Calculated with RPBE in SIESTA 5.4.2, the formation energy, mean nearest-neighbour distance and density of 10 crystals of space group R-3m are summarized in the following table. Only the mean atomic mass is derived from the formula, not from the calculations.

<table>
<tr><th>crystal</th><th>mean atomic mass (u)</th><th>formation energy (eV/atom)</th><th>mean nearest-neighbour distance (Å)</th><th>density (g/cm³)</th></tr>
<tr><td>Zn4GaCdOs2</td><td>103</td><td>0.303</td><td>2.6767</td><td>11.09</td></tr>
<tr><td>AgAu4</td><td>179</td><td>-0.020</td><td>2.9630</td><td>15.89</td></tr>
<tr><td>LiAu4</td><td>159</td><td>-0.182</td><td>2.8241</td><td>14.75</td></tr>
<tr><td>Nb7Ni6</td><td>77</td><td>-0.207</td><td>2.5859</td><td>8.64</td></tr>
<tr><td>Ta7Co6</td><td>125</td><td>-0.230</td><td>2.5779</td><td>14.09</td></tr>
<tr><td>Ni3SnPbS2</td><td>81</td><td>-0.255</td><td>2.4045</td><td>7.21</td></tr>
<tr><td>Ni3Sn2S2</td><td>68</td><td>-0.274</td><td>2.3811</td><td>6.44</td></tr>
<tr><td>Hf2Ta3C5</td><td>96</td><td>-0.818</td><td>2.2697</td><td>13.44</td></tr>
<tr><td>Mg2AlIn3S8</td><td>48</td><td>-0.885</td><td>2.5315</td><td>3.49</td></tr>
<tr><td>KScO2</td><td>29</td><td>-2.711</td><td>2.3347</td><td>3.31</td></tr>
</table>

A larger mean nearest-neighbour distance is, for most entries, accompanied by a higher formation energy. One departure from this trend involves Mg2AlIn3S8 and Ni3Sn2S2: although the mean nearest-neighbour distance of Mg2AlIn3S8 is larger (2.5315 Å versus 2.3811 Å), its formation energy, -0.885 eV/atom, is lower than that of Ni3Sn2S2, -0.274 eV/atom. Of all entries, AgAu4 has the largest mean nearest-neighbour distance (2.9630 Å) and Hf2Ta3C5 the smallest (2.2697 Å).

As is usual for RPBE, the volumes slightly exceed measured values, which makes the densities slightly too low. Some of these crystals exist only on paper, and calculations of this kind cannot tell whether all of them can be made.